Defect formation energy and gap between filled and empty levels for a set of point defects in crystals that contain sulfur

For this exercise we computed the defect formation energy and gap between filled and empty levels of 6 point defects in crystals that contain sulfur with PBEsol, using GPAW, and collected the results in the following table.

\begin{tabular}{lrrrr}
\hline
crystal & crystal structure & defect & defect formation energy (eV) & gap between filled and empty levels (eV) \\
\hline
Zn2SeS & R3m & S-on-Zn antisite (next to 1 S and 3 Se), cell of 28 atoms & 3.428 & 1.284 \\
ZnS & wurtzite & Zn interstitial, cell of 37 atoms & 4.691 & 0.720 \\
LiGaS2 & Pna2\_1 & Li-on-S antisite (site 1 of 2), cell of 32 atoms & 2.141 & 0.162 \\
Ga2SeS2 & Cc & Li interstitial, cell of 31 atoms & -0.648 & 0.000 \\
FeRuS4 & P2/m & Ru vacancy, +1.5\% biaxial strain in the (010) plane, cell of 23 atoms & 2.802 & 0.000 \\
Ga2TeS2 & I4\_1md & Cu interstitial, cell of 31 atoms & 1.291 & 0.000 \\
\hline
\end{tabular}

Crystals with a higher defect formation energy tend to have a larger gap between filled and empty levels as well. You can see an exception in the Zn interstitial in ZnS and the S-on-Zn antisite in Zn2SeS: the Zn interstitial in ZnS has the higher defect formation energy of the two, 4.691 eV compared with 3.428 eV, and still its gap between filled and empty levels (0.720 eV) is smaller than that of the S-on-Zn antisite in Zn2SeS (1.284 eV).

The defect energies are for neutral defects, with atoms exchanged with the pure elements.